Calculated band gap, volume per atom and formation energy of crystals that contain oxygen

We calculated the band gap, volume per atom and formation energy of 14 crystals that contain oxygen with PBE in VASP. The table collects the results. The column of mean atomic mass comes from the formula, not from the calculations.

\begin{tabular}{lrrrrr}
\hline
crystal & structure & mean atomic mass (u) & band gap (eV) & volume per atom (Å³) & formation energy (eV/atom) \\
\hline
NaLaZr2O6 & Amm2 & 44.0 & 3.468 & 14.35 & -3.182 \\
Ca2ZrTiO6 & P4mm & 31.5 & 3.034 & 13.71 & -3.169 \\
BaSr2Ta3O9 & P4/mmm & 66.6 & 0.000 & 13.65 & -2.867 \\
HfTiV2O8 & Cmm2 & 38.0 & 0.000 & 10.93 & -2.786 \\
Ti2FeCoO6 & R3 & 30.7 & 0.164 & 10.44 & -2.186 \\
BaTiO2 & R3m & 54.3 & 0.000 & 18.35 & -2.102 \\
WMoO6 & C2/m & 47.0 & 0.288 & 13.82 & -2.011 \\
Mg2SnO3 & Immm & 35.9 & 0.000 & 12.21 & -1.917 \\
MgZn3CdO5 & Cm & 41.3 & 0.744 & 13.14 & -1.579 \\
LiAlPb2O6 & Pmm2 & 54.4 & 0.000 & 14.05 & -1.309 \\
ZnGeO2 & Cmc2\_1 & 42.5 & 1.304 & 12.26 & -1.160 \\
InBiO2 & P6\_3/mmc & 88.9 & 0.000 & 19.75 & -0.901 \\
CrPS2O2 & Cmmm & 29.8 & 0.000 & 12.87 & -0.779 \\
Tl2CO & P3m1 & 109.2 & 0.000 & 19.22 & 0.539 \\
\hline
\end{tabular}

Among these crystals, InBiO2 has the largest volume per atom, at 19.75 Å³, and Ti2FeCoO6 the smallest volume per atom, at 10.44 Å³. As a tendency, a higher mean atomic mass is found together with a larger volume per atom. Against this tendency, NaLaZr2O6 has a larger volume per atom than BaSr2Ta3O9 (14.35 Å³ and 13.65 Å³) and still a lower mean atomic mass (44.0 u and 66.6 u). The same holds for Ca2ZrTiO6 and ZnGeO2: although the volume per atom of Ca2ZrTiO6 (13.71 Å³) is larger than that of ZnGeO2 (12.26 Å³), the mean atomic mass of Ca2ZrTiO6 (31.5 u) is lower than that of ZnGeO2 (42.5 u). Nearly equal volume per atom does not imply similar mean atomic mass: Ca2ZrTiO6 and BaSr2Ta3O9 have 13.71 Å³ and 13.65 Å³, but 31.5 u and 66.6 u.